This table covers 9 platinum vacancies. It shows maximum shift of a host atom and density of states near the Fermi level. Each value is a rev-vdW-DF2 result from VASP.

| crystal | crystal structure | defect | max. shift of a host atom (Å) | DOS within 0.4 eV of the Fermi level (states/eV per atom) |
|---|---|---|---|---|
| NiPtS2 | R3m | Pt vacancy, cell of 27 atoms | 1.431 | 0.603 |
| HfPtSe4 | P-3m1 | Pt vacancy, cell of 23 atoms | 0.764 | 0.265 |
| PtSnSe3S | P3m1 | Pt vacancy, cell of 23 atoms | 0.732 | 0.274 |
| NiPtTe2 | R3m | Pt vacancy, +1.5% biaxial strain in the (0001) plane, cell of 27 atoms | 0.715 | 0.545 |
| TiPtS4 | P-3m1 | Pt vacancy, cell of 23 atoms | 0.632 | 0.413 |
| PtSeS | P-3m1 | Pt vacancy, cell of 23 atoms | 0.585 | 0.250 |
| PtSnSe4 | P2/m | Pt vacancy, cell of 23 atoms | 0.538 | 0.314 |
| PtTe | R-3m | Pt vacancy, cell of 27 atoms | 0.376 | 0.492 |
| Pt3Se4S2 | P3m1 | Pt vacancy (site 3 of 3), cell of 35 atoms | 0.200 | 0.361 |

Maximum shift of a host atom and density of states near the Fermi level do not follow each other in any clear way in this set.